# Crystals that contain tantalum: computed net spin moments per atom

Below you will find net spin moments per atom of 6 crystals that contain tantalum. The numbers come from HSE03 calculations run in the unnamed plane-wave code. The geometries were taken as relaxed with PBE, a different method from the one used for these results. Keep in mind that the mean atomic mass is taken from the formula rather than calculated.

```
crystal     structure  net moment per atom (μB)  mean atomic mass (u)
DyTaO4           P2/c                     0.833                    68
GdTaO4           P2/c                     1.167                    67
Ti2TaMoCN3       P3m1                     0.208                    53
YTiTa2O8           C2                     0.083                    52
TaCo2O4          Imma                     0.714                    52
KTi2TaO6         P4mm                     0.188                    41
```

GdTaO4 comes out on top for net spin moment per atom with 1.167 μB, while YTiTa2O8 sits at the bottom with 0.083 μB. Sorting by mean atomic mass mostly sorts by net spin moment per atom as well: crystals with a higher mean atomic mass generally show a larger net spin moment per atom. Compare DyTaO4 with GdTaO4: DyTaO4 has the higher mean atomic mass, 68 u against 67 u, and still its net spin moment per atom is smaller, 0.833 μB against 1.167 μB. Crystals that contain titanium (3 of them) average 0.160 μB in net spin moment per atom, compared with 0.905 μB for the remainder.